**Films that contain magnesium and their minimum direct gap, ionisation energy and electron affinity**

The table lists the minimum direct gap, ionisation energy and electron affinity of 13 films that contain magnesium. We calculate all values with PBE0@PBE in GPAW. Before these calculations, we relax the crystal structures with PBEsol.

```
crystal,crystal structure,film,minimum direct gap (eV),ionisation energy (eV),electron affinity (eV)
MgZn4S5(100),I-4,8.6 Å,3.55,7.182,3.63
MgCdSe2(110),I-42d,8.5 Å,3.62,7.037,3.41
MgGeN2(11-20),P3m1,6.4 Å,3.06,6.325,3.27
MgZn2CdTe4(010),Cm,8.8 Å,3.34,6.232,2.90
Mg2ZnHg2Te5(010),Cm,4.5 Å,3.38,6.255,2.88
Mg2PCl(11-20),P-6m2,11.2 Å,3.18,5.841,2.77
MgZn2SeS2(11-20),P3m1,5.9 Å,4.32,7.068,2.76
MgZnSe2(11-20),P3m1,4.1 Å,4.61,7.322,2.71
MgZnO2(110),–,"8 Å, Zn at the surface",5.00,6.307,2.54
MgZn2Te2Se(100),Imm2,4.3 Å,4.02,6.521,2.50
KMgSb(10-10),P6_3mc,4.2 Å,2.81,4.260,2.11
MgGeO3(0001),R-3,9.2 Å,6.35,7.568,1.30
Mg5ZnO6(100),C2/m,19.0 Å,5.84,6.796,1.16
```

Crystals with a larger minimum direct gap tend to have a higher ionisation energy as well. The trend breaks for MgZnO2(110) and MgZn4S5(100). Although the minimum direct gap of MgZnO2(110) is larger (5.00 eV, compared with 3.55 eV for MgZn4S5(100)), the ionisation energy of MgZnO2(110) is lower (6.307 eV, compared with 7.182 eV). At 6.35 eV, the minimum direct gap of MgGeO3(0001) is the largest minimum direct gap in the table. The smallest minimum direct gap belongs to KMgSb(10-10), with 2.81 eV.